# Computed maximum atomic spin moment and gap between filled and empty levels for point defects in crystals that contain oxygen

The table lists the maximum atomic spin moment and gap between filled and empty levels of 10 point defects in crystals that contain oxygen, calculated with HSE06@PBE in GPAW. All values refer to crystal structures that had been relaxed with PBE in an earlier step.

```
crystal	crystal structure	defect	max. spin moment of an atom (μB)	gap between filled and empty levels (eV)
SiO2	C2	N-doped, cell of 24 atoms	0.29	3.12
SnSiO4	Cmmm	3.12% N, +3% biaxial strain in the (010) plane	0.31	2.95
HfO2	Pca2_1	N-doped, cell of 24 atoms	0.26	2.65
YTaO4	P2_1	N-doped, cell of 24 atoms	0.24	2.29
MgTa2O6	P4_2/mnm	Mo-doped, cell of 36 atoms	0.81	1.79
MgZnW2O8	P2	Cl-doped, cell of 24 atoms	0.62	1.66
Zr3HfO8	I-42m	N-doped, cell of 24 atoms	0.23	1.61
ZrO2	P2_1/c	12.5% N	0.24	1.55
LaYO3	Cm	11.1% N	0.25	1.47
Mg2As2O7	C2/m	7.14% P	0.32	1.24
```

Among these crystals, N-doped SiO2 has the largest gap between filled and empty levels (3.12 eV) and Mg2As2O7 with 7.14% P the smallest gap between filled and empty levels (1.24 eV). Within this set, the maximum atomic spin moment gives no useful indication of the gap between filled and empty levels. The mean gap between filled and empty levels is 1.56 eV for the 3 crystals that contain magnesium and 2.23 eV for all other crystals in the table.